**Band gaps of crystals that contain caesium**

Calculations with r2SCAN in VASP provide the band gaps of the 14 crystals that contain caesium compiled below. The crystal structures had been relaxed beforehand with PBE. The mean atomic mass is not a result of the calculations but follows directly from the chemical formula.

```
crystal                    band gap (eV)  mean atomic mass (u)
CsNbO3 (cubic perovskite)          1.678                 54.76
Cs2ZrAsP (Immm)                    0.000                 92.59
CsAgH4SO5 (Cm)                     3.449                 29.74
CsW2N6 (Fd-3m)                     0.000                 64.96
CsB2C6 (Amm2)                      0.000                 25.18
Cs2TaNbO6 (Pmm2)                   2.295                 63.57
Cs4BiSbCl12 (P-3m1)                0.511                 71.54
Cs4PbBr6 (R-3c)                    4.312                110.75
Cs2SnI6 (Fm-3m)                    0.482                127.33
Cs3TiF7 (P4/mbm)                   3.444                 52.69
CsSnPbI5 (Fmmm)                    2.009                136.66
CsPbBr3 (Pnma)                     3.299                115.96
Cs2BrCl (P4/mmm)                   5.159                 95.29
CsPH2O4 (P2_1)                     5.704                 28.74
```

No clear relation between band gap and mean atomic mass is apparent in this table. A mean band gap of 4.257 eV is found for the 3 crystals that contain bromine, against 1.779 eV for the rest.